Calculations with PBEsol, run in GPAW, provide the lattice parameter b and volume per atom of the 6 crystals of space group P-1 that contain tellurium in the table below. Unlike the other columns, the mean atomic mass comes from the formula alone, not from the calculations.

| crystal | b (Å) | volume per atom (Å³) | mean atomic mass (u) |
|---|---|---|---|
| Pb8Te6SeS | 8.9242 | 31.51 | 158.4 |
| WSnTe2Se2 | 7.7249 | 27.99 | 119.3 |
| Cs2SiTe4 | 9.0534 | 42.15 | 114.9 |
| Ge2Sb2Te5 | 7.2758 | 29.60 | 114.1 |
| Ag4TeO5 | 6.2511 | 13.83 | 63.9 |
| Na4TeO5 | 5.7349 | 12.31 | 30.0 |

Of all entries, Cs2SiTe4 has the largest lattice parameter b, at 9.0534 Å, and Na4TeO5 the smallest lattice parameter b, at 5.7349 Å. In most cases, a crystal with a larger lattice parameter b also shows a larger volume per atom. Compare WSnTe2Se2 with Ge2Sb2Te5: the lattice parameter b is 7.7249 Å for WSnTe2Se2 and 7.2758 Å for Ge2Sb2Te5, while the volume per atom is 27.99 Å³ and 29.60 Å³. So the crystal with the larger lattice parameter b here has the smaller volume per atom.